**The longitudinal speed of sound, Poisson's ratio and shear modulus of crystals that contain antimony from calculation**

For each of 11 crystals that contain antimony, the table gives the longitudinal speed of sound, Poisson's ratio and shear modulus as calculated with PET-MAD-S 1.6 in UPET.

```
crystal     structure  longitudinal speed of sound (km/s)  Poisson's ratio  shear modulus (GPa)
Cs2BiSbTe4       C2/m                                2.71           0.2817                   13
Ga5SbAs6         P31m                                3.74           0.3869                   13
Na2AgSb          Cmcm                                3.20           0.2388                   15
GaIn3Sb4        P-43m                                3.60           0.2868                   22
In6SbAs5           Pm                                3.86           0.3106                   23
AlGaIn2Sb4       Pmm2                                3.80           0.2797                   23
CaZn2SbP         Pmmm                                4.41           0.2938                   27
Ga2InSb2As      I-4m2                                3.97           0.2657                   28
Al2SbAs          Pmm2                                5.07           0.2580                   33
AlInBSb3           Cm                                4.38           0.2596                   34
InSi2SbO8       I-4m2                                7.85           0.2920                   98
```

Of the crystals in the table, Ga5SbAs6 has the highest Poisson's ratio, at 0.3869, and Na2AgSb has the lowest Poisson's ratio, at 0.2388. I see no clear connection between the Poisson's ratio and the shear modulus of these crystals. For CaZn2SbP the shear modulus is 27 GPa and for InSi2SbO8 it is 98 GPa, a clear difference, even though their Poisson's ratio values, 0.2938 and 0.2920, are nearly the same.